# Volume per atom, formation energy and density for a set of crystals of space group Cm that contain oxygen

The values below are calculated, not measured. They give the volume per atom, formation energy and density of 12 crystals of space group Cm that contain oxygen, from LDA runs in GPAW.

| crystal | volume per atom (Å³) | formation energy (eV/atom) | density (g/cm³) |
|---|---|---|---|
| BaZr2PbO6 | 14.1 | -3.2393 | 7.346 |
| Zn3CdO4 | 12.2 | -1.5465 | 6.351 |
| ZrHfIn4Si2O14 | 13.1 | -2.6549 | 5.802 |
| In2SiGeO7 | 12.1 | -2.2314 | 5.534 |
| Ba2Sr2CaO5 | 17.4 | -2.9378 | 5.455 |
| AlGa3O6 | 10.3 | -2.4352 | 5.356 |
| Y4ZrHfSi2O14 | 13.9 | -3.6615 | 4.901 |
| Sc4ZrHfSi2O14 | 12.5 | -3.6008 | 4.396 |
| Al3GaO6 | 9.6 | -3.0423 | 4.255 |
| Sc2TiSiO7 | 11.9 | -3.5526 | 3.539 |
| Li3Al2GaO6 | 10.1 | -2.4927 | 3.284 |
| Li4SiGeO6 | 10.0 | -2.4846 | 3.104 |

Crystals with a larger volume per atom mostly have a higher density as well. There are exceptions. Among the departures from this tendency is Ba2Sr2CaO5. Its volume per atom of 17.4 Å³ exceeds the 12.2 Å³ of Zn3CdO4, whereas its density (5.455 g/cm³) is lower than the 6.351 g/cm³ found for Zn3CdO4. To get the density, divide the mean atomic mass by the volume per atom. If the mass is in u and the volume in Å³, the factor 1.6605 converts the result to g/cm³. BaZr2PbO6 and Y4ZrHfSi2O14 have nearly the same volume per atom: 14.1 Å³ and 13.9 Å³. Their density differs clearly, 7.346 g/cm³ against 4.901 g/cm³. The density ranges from 3.104 g/cm³ for Li4SiGeO6 to 7.346 g/cm³ for BaZr2PbO6.